Runs in GPAW with PBEsol gave the maximum atomic spin moment and maximum gap near the Fermi level of the 12 boron-doped crystals listed in the table.

| crystal | crystal structure | defect | max. spin moment of an atom (μB) | max. gap near the Fermi level (eV) |
|---|---|---|---|---|
| ZrHfSi2O8 | I-4m2 | B-doped, cell of 36 atoms | 0.126 | 4.5 |
| Hf2Si3C5 | P3m1 | B-doped, cell of 30 atoms | 0.054 | 0.8 |
| LaCO | C2/m | B-doped, cell of 24 atoms | 0.126 | 1.6 |
| SnSiO4 | Cmmm | B-doped, cell of 24 atoms | 0.213 | 1.7 |
| SiO2 | P4_12_12 | B-doped, cell of 24 atoms | 0.142 | 5.4 |
| ZrSiC2 | R3m | B-doped, +3.6% biaxial strain in the (0001) plane, cell of 28 atoms | 0.079 | 0.8 |
| Ti2Si3C5 | Cm | B-doped, cell of 30 atoms | 0.261 | 0.4 |
| SnC3O8 | C2 | B-doped, cell of 24 atoms | 0.093 | 2.6 |
| Cs2SiF6 | Fm-3m | B-doped, cell of 36 atoms | 0.127 | 6.7 |
| Na2PdC2 | P-3m1 | B-doped, −2% biaxial strain in the (0001) plane, cell of 30 atoms | 0.246 | 0.4 |
| HfSiO4 | F-43m | B-doped, cell of 24 atoms | 0.123 | 4.5 |
| MgZnGe2O6 | R3 | B-doped, cell of 40 atoms | 0.142 | 2.6 |

- The maximum gap near the Fermi level of B-doped LaCO (1.6 eV) differed clearly from that of B-doped Cs2SiF6 (6.7 eV), even though their maximum atomic spin moment was nearly equal (0.126 μB and 0.127 μB).
- No clear tendency linked the maximum gap near the Fermi level to the maximum atomic spin moment among these crystals.
- The mean maximum gap near the Fermi level was 1.1 eV among the 6 crystals that contain carbon and 4.2 eV among the rest.